### Calculated band gap, ionisation energy and electron affinity of films with (100) faces

The following table holds the band gap, ionisation energy and electron affinity of 17 films with (100) faces. All values come from calculations with LDA in Quantum ESPRESSO. The structures come from a prior relaxation with PBEsol.

```
crystal,crystal structure,film,band gap (eV),ionisation energy (eV),electron affinity (eV)
RuPbO4(100),P-42_1m,4.7 Å,0.239,5.706,5.47
AlGa4As4P(100),I-4m2,8.0 Å,0.935,5.275,4.34
SiGeO4(100),P-42_1m,8.6 Å,2.940,8.696,5.76
GaIn4As4P(100),I-4m2,8.4 Å,0.780,5.103,4.32
IrSbTe(100),Pca2_1,12.8 Å,0.156,5.033,4.88
YTaO4(100),P2_1,15.3 Å,2.820,7.122,4.30
Hf5Se2O8(100),–,"12 Å, Se at the surface",0.236,5.481,5.24
GaInO3(100),C2/m,12.7 Å,1.759,7.061,5.30
Si4C(100),I-4m2,3.5 Å,0.187,4.739,4.55
Ga2PN(100),Pmn2_1,7.0 Å,1.848,5.826,3.98
SiO2(100),rutile,10.5 Å,4.526,8.892,4.37
HfO2(100),rutile,7.2 Å,3.795,7.857,4.06
Nb2O5(100),C2/m,19.3 Å,1.268,6.123,4.86
Al5As3P2(100),I-4m2,7.9 Å,1.081,5.647,4.57
K2HgO2(100),I4/mmm,7.8 Å,1.428,3.160,1.73
ZrO2(100),P4_2/mnm,9.7 Å,3.955,7.883,3.93
ZrHfO4(100),Pmmn,7.1 Å,3.480,6.152,2.67
```

SiO2(100) gives the highest ionisation energy, 8.892 eV. At the other end, K2HgO2(100) gives 3.160 eV. Crystals with a larger band gap mostly have a higher ionisation energy as well. A comparison of K2HgO2(100) and RuPbO4(100) runs against this tendency. K2HgO2(100) has the larger band gap of the two (1.428 eV against 0.239 eV), while its ionisation energy (3.160 eV) is lower than that of RuPbO4(100) (5.706 eV).